Lattice parameter b, mean nearest-neighbour distance, formation energy and band gap of crystals of space group Ima2 that contain zinc

This table covers 11 crystals of space group Ima2 that contain zinc and gives lattice parameter b, mean nearest-neighbour distance, formation energy and band gap for each. The values come from PBEsol calculations run in VASP.

```
crystal    b (Å)  mean nearest-neighbour distance (Å)  formation energy (eV/atom)  band gap (eV)
ZrZnN2      8.07                                1.963                       -0.58            0.8
MgZn2GeO4   7.93                                1.979                       -1.53            1.0
LuZnSn      8.44                                2.720                       -0.43            0.0
MgZnO2      6.43                                1.969                       -2.09            1.7
ThLaZn      7.72                                2.998                       -0.12            0.0
ZnBeTeSe    7.92                                2.358                       -0.50            1.5
Zn2SeS      7.78                                2.353                       -0.73            1.5
YZnSn       8.45                                2.765                       -0.53            0.0
LaZnSn      8.02                                2.806                       -0.56            0.0
MgZn2HgO4   7.86                                1.987                       -1.42            0.2
MgZn2CdO4   7.87                                1.978                       -1.63            0.9
```

- Mean nearest-neighbour distance and band gap run in opposite directions, as a rule. A larger mean nearest-neighbour distance mostly comes with a smaller band gap.
- ZnBeTeSe breaks the tendency. With 2.358 Å, its mean nearest-neighbour distance is larger than the 1.963 Å of ZrZnN2. Its band gap of 1.5 eV is larger than the 0.8 eV of ZrZnN2.
- MgZnO2 and MgZn2CdO4 match in mean nearest-neighbour distance (1.969 Å, 1.978 Å) but not in band gap (1.7 eV, 0.9 eV).